### Table of work function and density of states near the Fermi level for films that contain silicon

This entry gives the calculated work function and density of states near the Fermi level for 14 films that contain silicon, obtained with LDA in SIESTA. The calculations use crystal structures relaxed beforehand with another method, PBEsol.

```
crystal           crystal structure    film  work function (eV)  DOS within 0.2 eV of the Fermi level (states/eV per atom)
VSi2(0001)                   P6_222   8.4 Å               4.206                                                      0.955
MnCoSi(010)                    Pnma   7.2 Å               4.738                                                      0.768
TiSi(010)                      Pnma   7.2 Å               3.949                                                      0.704
HfPtSi2(010)                 Pmc2_1  13.6 Å               3.155                                                      0.563
CoNi2Si6(001)                  Immm   5.7 Å               5.060                                                      0.553
NiPdSi(11-20)                  P3m1   5.9 Å               4.843                                                      0.549
NiPdSi2(010)                 Pmc2_1   5.8 Å               4.461                                                      0.527
CoRuSi2(001)                   P2_1   9.1 Å               4.657                                                      0.485
Ni2SiGe(010)                 P2_1/m   8.4 Å               4.721                                                      0.446
CoNiIrSi6(11-20)               P3m1   3.9 Å               4.827                                                      0.427
WSi2(101)                    I4/mmm  11.9 Å               5.135                                                      0.425
CoNiSi2(010)                 Pmc2_1  17.3 Å               4.141                                                      0.415
PdSi(001)                      Pnma  12.2 Å               4.707                                                      0.404
NiSi2(111)                 fluorite  15.6 Å               4.670                                                      0.315
```

Of all entries, VSi2(0001) has the highest density of states near the Fermi level (0.955 states/eV per atom) and NiSi2(111) the lowest density of states near the Fermi level (0.315 states/eV per atom). No clear pattern connects the work functions in this table with the densities of states near the Fermi level. Among the crystals that contain nickel, 7 in number, the density of states near the Fermi level averages 0.462 states/eV per atom. Among the rest it averages 0.615 states/eV per atom.